Listed below are 11 crystals of four elements with their net spin moment per atom and volume per atom, as obtained from PBE+D3(BJ) calculations in GPAW. Mean atomic mass: obtained from the formula, not computed.

```
crystal             net moment per atom (μB)  volume per atom (Å³)  mean atomic mass (u)
VSnSe3S (Pm)                           0.126                  21.9                 73.10
ReWTeSe3 (P3m1)                        0.081                  20.4                122.43
TaReW2Se8 (P-6m2)                      0.038                  20.1                113.88
VW2MoSe8 (P3m1)                        0.071                  19.6                 95.53
ReWMo2Se8 (P-6m2)                      0.000                  19.5                 99.48
VMoSe3S (P3m1)                         0.147                  18.8                 69.31
ReMo3Se4S4 (P-6m2)                     0.043                  18.5                 76.52
TaReMo2S8 (P3m1)                       0.036                  17.5                 67.96
NbReMo2S8 (P-6m2)                      0.034                  17.5                 60.62
VWMo2S8 (P3m1)                         0.066                  17.1                 56.93
VReSe2S2 (P-6m2)                       0.183                  17.1                 76.54
```

Between volume per atom and net spin moment per atom there is no evident correlation here. Averaged over the 5 crystals that contain vanadium, the net spin moment per atom is 0.119 μB. Over the others it is 0.039 μB. Across the table, the net spin moment per atom ranges from 0.000 μB for ReWMo2Se8 to 0.183 μB for VReSe2S2.